Calculated volumes per atom of crystals that contain cobalt

The following table gives 10 crystals that contain cobalt together with their volumes per atom, as obtained from SevenNet-l3i5 calculations run in SevenNet 0.13.0. Do not mistake the mean atomic mass for a computed property, because it comes straight from the formula of each crystal.

```
crystal              volume per atom (Å³)  mean atomic mass (u)
CdCoO3 (C2/c)                      11.625                 43.87
Co6HgSn (R-3m)                     13.096                 84.11
CoSe (NiAs type)                   14.586                 68.95
GdCo3B2 (P6/mmm)                   11.034                 59.28
Ti3Co2NiSi3 (Amm2)                 13.051                 44.93
CoNiCu4Sn2 (Amm2)                  13.716                 76.15
Sc12MnCoTe4 (P-62m)                21.938                 64.65
Co3Pd (P-6m2)                      12.241                 70.80
MnCo5Pt2 (I4/mmm)                  12.383                 92.47
TiCo (P4/nmm)                      13.629                 53.40
```

Sc12MnCoTe4 stands out with the largest volume per atom in the table (21.938 Å³), while the smallest volume per atom belongs to GdCo3B2 (11.034 Å³). We looked for a connection between volume per atom and mean atomic mass in these data but found none that is clear. In volume per atom, CoNiCu4Sn2 and TiCo hardly differ (13.716 Å³ and 13.629 Å³). In mean atomic mass, on the other hand, they are clearly different (76.15 u and 53.40 u).